Computed mean nearest-neighbour distance and density for a set of crystals that contain lutetium

We start with 16 crystals that contain lutetium. Their mean nearest-neighbour distance and density were calculated with MACE-MPA-0 in MACE, and the table shows the results.

```
crystal     structure  mean nearest-neighbour distance (Å)  density (g/cm³)
EuLuCdHg        I-4m2                                3.276            9.820
Lu4MgZnPd2       R-3m                                2.989            9.567
Lu2AlSi2         Immm                                2.650            7.522
LuNi5          P6/mmm                                2.476            9.764
Lu2O3          P6/mmm                                2.223            7.690
LuSc6AlN8        Pmm2                                2.220            5.311
LuPb2AsO6      P4/mmm                                2.134            9.147
LuAlO3          P-3m1                                2.087            7.638
Lu3TaO7        C222_1                                2.080            9.608
Lu2ScGaO6       P-6m2                                2.048            7.346
Lu2ScAlO6          R3                                2.023            7.236
Lu2ScAlO6       P-6m2                                2.010            6.984
LaLuTaNbO8         P2                                1.999            7.508
LuTiAl2O6      P4/mmm                                1.974            6.352
LuYAl2O6         Imm2                                1.964            6.707
LuTiSO6          P312                                1.818            6.001
```

Of all the crystals in the table, EuLuCdHg has the largest mean nearest-neighbour distance, at 3.276 Å, and LuTiSO6 the smallest mean nearest-neighbour distance, at 1.818 Å. Crystals with a larger mean nearest-neighbour distance tend to have a higher density as well, although the trend is not strict. Not every pair follows this pattern. Compare LuSc6AlN8 and LaLuTaNbO8: LuSc6AlN8 has the larger mean nearest-neighbour distance, 2.220 Å to 1.999 Å, and still its density, 5.311 g/cm³, is lower than the 7.508 g/cm³ of LaLuTaNbO8. In mean nearest-neighbour distance, Lu2O3 and LuSc6AlN8 hardly differ (2.223 Å and 2.220 Å). In density, on the other hand, they are clearly different (7.690 g/cm³ and 5.311 g/cm³).